### Calculated longitudinal speed of sound and elastic constant C13 of crystals of four elements

The following table holds calculated longitudinal speed of sound and elastic constant C13 for 12 crystals of four elements. MACE 0.3.16 was used with MACE-MPA-0 for all of them.

<table>
<tr><th>crystal</th><th>longitudinal speed of sound (km/s)</th><th>C13 (GPa)</th></tr>
<tr><td>Li2VBiO6 (R3)</td><td>4.6</td><td>24.2</td></tr>
<tr><td>Ga6Sb2P3N (P3m1)</td><td>4.3</td><td>42.7</td></tr>
<tr><td>GaInAg2S4 (I-42m)</td><td>4.1</td><td>47.0</td></tr>
<tr><td>Ba2NbBiO6 (P4/mmm)</td><td>5.0</td><td>51.0</td></tr>
<tr><td>Li2TiWO6 (R3)</td><td>5.9</td><td>58.1</td></tr>
<tr><td>InNi2AuSb (P3m1)</td><td>3.9</td><td>63.9</td></tr>
<tr><td>Zr3Al3Cu2Rh (P-62m)</td><td>5.4</td><td>94.0</td></tr>
<tr><td>B5Sb2AsP2 (R3m)</td><td>6.7</td><td>95.3</td></tr>
<tr><td>ZrVCN (P4/mmm)</td><td>8.5</td><td>130.0</td></tr>
<tr><td>LaTiRu2O6 (R3)</td><td>5.7</td><td>147.6</td></tr>
<tr><td>TaVBe2B2 (P-6m2)</td><td>8.9</td><td>178.8</td></tr>
<tr><td>ZrHfTaN3 (P-3m1)</td><td>6.0</td><td>239.6</td></tr>
</table>

The elastic constant C13 ranges from 24.2 GPa for Li2VBiO6 to 239.6 GPa for ZrHfTaN3. Crystals with a higher elastic constant C13 mostly have a higher longitudinal speed of sound as well. The tendency does not hold for InNi2AuSb and Li2VBiO6. The elastic constant C13 of InNi2AuSb is 63.9 GPa, that of Li2VBiO6 is 24.2 GPa. The longitudinal speed of sound of InNi2AuSb is 3.9 km/s, that of Li2VBiO6 is 4.6 km/s, so it is lower for InNi2AuSb. Compare Zr3Al3Cu2Rh with Li2TiWO6. The elastic constant C13 is 94.0 GPa for Zr3Al3Cu2Rh and 58.1 GPa for Li2TiWO6. Zr3Al3Cu2Rh thus has the higher elastic constant C13. Its longitudinal speed of sound is nevertheless lower, with 5.4 km/s versus 5.9 km/s. This is another exception. Averaged over the 3 crystals that contain zirconium, the elastic constant C13 is 154.5 GPa. Averaged over the others, it is 78.7 GPa.